Minimum direct gap, electron affinity and ionisation energy of films that contain silicon

Listed are 7 films that contain silicon with their minimum direct gap, electron affinity and ionisation energy, as calculated with rev-vdW-DF2 in VASP. Before the calculations, each structure was relaxed with r2SCAN.

| crystal | crystal structure | film | minimum direct gap (eV) | electron affinity (eV) | ionisation energy (eV) |
|---|---|---|---|---|---|
| SiGe4(100) | C2/m | 17.2 Å, H-capped | 0.95 | 3.90 | 4.58 |
| Si3GeSn2(11-20) | P3m1 | 8.2 Å, H-capped | 0.99 | 3.67 | 4.66 |
| Si3Sn(100) | C2/m | 9.9 Å, H-capped | 1.02 | 3.87 | 4.86 |
| Si2Ge3Sn(11-20) | P3m1 | 8.1 Å, H-capped | 1.15 | 3.54 | 4.67 |
| SiGe(010) | Cm | 7.9 Å, H-capped | 1.16 | 3.56 | 4.72 |
| SnSiO4(010) | Cmmm | 9.7 Å | 1.44 | 5.79 | 7.19 |
| SiGeO4(001) | P2_1/c | 9.4 Å | 2.67 | 4.68 | 7.35 |

The ionisation energy and the minimum direct gap largely follow each other: a higher ionisation energy usually comes with a larger minimum direct gap. One exception is Si3Sn(100) compared with Si2Ge3Sn(11-20): its ionisation energy is higher (4.86 eV against 4.67 eV), but its minimum direct gap is smaller (1.02 eV against 1.15 eV). The minimum direct gap ranges from 0.95 eV for SiGe4(100) to 2.67 eV for SiGeO4(001).